# Volume per atom and density of crystals that contain titanium

Below are calculated values of volume per atom and density for 15 crystals that contain titanium. The calculations used LDA in SIESTA 5.4.2. The column of mean atomic mass comes from the formula, not from the calculations.

```
crystal     structure  volume per atom (Å³)  mean atomic mass (u)  density (g/cm³)
Ti4H5           P-42m                 8.604                    22              4.2
TiRuBi2O6          R3                11.666                    66              9.4
Zr5TiN6          C2/m                11.274                    49              7.2
Ti2SeS3            Cm                18.363                    45              4.1
TiMoC2           R-3m                 9.843                    42              7.1
TiTaAlC        P6_3mc                13.561                    67              8.2
HfTiC2         P4/mmm                10.970                    63              9.5
Ti2CuIr        P2_1/m                14.042                    88             10.4
Ti4IrW3Si8         Pm                13.887                    72              8.7
Ti2NiCu        P2_1/m                13.006                    54              7.0
Ti2In        P6_3/mmc                17.454                    70              6.7
TiVC           P4/nmm                11.162                    37              5.5
TiTa2VSi4        Pmm2                14.380                    72              8.3
BaTiO3           Amm2                12.341                    47              6.3
TiNbB2         P4/mmm                11.450                    41              5.9
```

A higher density usually goes with a higher mean atomic mass here. This is a tendency, not a strict rule. Zr5TiN6 has a higher density than Ti2In, at 7.2 g/cm³ against 6.7 g/cm³. Yet its mean atomic mass is lower, at 49 u against 70 u. More room per atom explains why Ti2In is less dense than Zr5TiN6. The volume per atom is 17.454 Å³ for Ti2In and 11.274 Å³ for Zr5TiN6. This difference outweighs the heavier atoms of Ti2In. Density depends on nothing but these two quantities.